Below you will find volumes per atom of 14 crystals that contain aluminium. The numbers come from LDA calculations run in VASP. The mean atomic mass in the table is not a calculated result. It follows directly from the formula.

```
crystal              mean atomic mass (u)  volume per atom (Å³)
GaAlAs2 (P3m1)                         62                 22.30
BeAl (R-3m)                            18                 12.47
Al3NiRu2 (Cmmm)                        57                 12.50
Mg2AlIn (P2/m)                         48                 20.46
Al4Ni2AgRu (P4/mmm)                    54                 12.79
AlGaBSb3 (Imm2)                        79                 24.47
Al3Ga3Sb5N (P3m1)                      76                 25.43
Al3Ga3WO12 (R3)                        35                  9.34
Al3SbP2 (Imm2)                         44                 22.67
TiAlWC (P6_3mc)                        68                 12.94
TiAl2 (I4_1/amd)                       34                 15.17
AlInSbP (R3m)                          74                 26.46
GaAlAs2 (Cm)                           62                 22.29
TiAl (CsCl type)                       37                 15.31
```

Sorting by mean atomic mass mostly sorts by volume per atom as well: crystals with a higher mean atomic mass generally show a larger volume per atom. The trend breaks for TiAlWC and Al3SbP2. With 68 u against 44 u, the mean atomic mass of TiAlWC is higher, while its volume per atom of 12.94 Å³ is smaller than the 22.67 Å³ of Al3SbP2. One thing to remember: with LDA, volumes are usually a bit smaller than measured, and densities a bit higher.